Using GPAW at the PBEsol level, the surface energy and net spin moment per atom were obtained for 11 films with (100) faces. They are listed below.

```
crystal         crystal structure   film  surface energy (J/m²)  net moment per atom (μB)
VCuTeO(100)                P4/nmm  3.6 Å                   0.40                       0.5
CeBiS2O(100)               P4/nmm  4.0 Å                   0.46                       0.1
CaMnSn(100)                P4/nmm  4.4 Å                   0.96                       1.3
SrMnCuAs2(100)              I-4m2  8.1 Å                   1.03                       0.8
Ta2FeO6(100)             P4_2/mnm  4.8 Å                   1.12                       0.4
CoSb2O6(100)             P4_2/mnm  4.7 Å                   1.24                       0.3
LaFeGe3(100)                 I4mm  8.6 Å                   1.27                       0.2
Mn2Ga5(100)                P4/mbm  4.3 Å                   1.40                       0.5
CeNi2Ge2(100)              I4/mmm  4.1 Å                   1.53                       0.1
Mn2Cu3(100)                  C2/m  7.3 Å                   2.11                       1.5
FeNi4(100)                   C2/m  7.1 Å                   2.73                       1.1
```

The 4 crystals that contain manganese have a mean net spin moment per atom of 1.0 μB. The others average 0.4 μB. The net spin moment per atom does not follow the surface energy in any evident way in these data.